## Volume per atom, estimated Vickers hardness and elastic constant C12 for a set of crystals of space group P-4m2 that contain carbon

We report the volume per atom, estimated Vickers hardness and elastic constant C12 of 8 crystals of space group P-4m2 that contain carbon. The values were obtained from PET-OMat-S calculations in UPET 0.3.1.

```
crystal	volume per atom (Å³)	estimated Vickers hardness (GPa)	C12 (GPa)
Si3C	14.894	11.4	58.8
Ge3C	17.425	7.4	68.5
GeSn4C3	19.289	6.5	48.8
SiC3	8.100	37.0	17.1
SnC3	10.392	14.9	104.2
Si14GeC	19.023	9.3	30.9
Si4GeC3	12.571	12.2	61.1
Si7C	17.566	9.8	45.5
```

Across the table, the volume per atom spans from 8.100 Å³ for SiC3 up to 19.289 Å³ for GeSn4C3. A higher estimated Vickers hardness generally goes with a smaller volume per atom, although not in every case. A departure from this pattern appears for Si14GeC and Ge3C. The estimated Vickers hardness is higher for Si14GeC (9.3 GPa) than for Ge3C (7.4 GPa), yet the volume per atom is larger for Si14GeC (19.023 Å³) than for Ge3C (17.425 Å³). A mean volume per atom of 17.077 Å³ is found for the 4 crystals that contain germanium, while the other crystals average 12.738 Å³.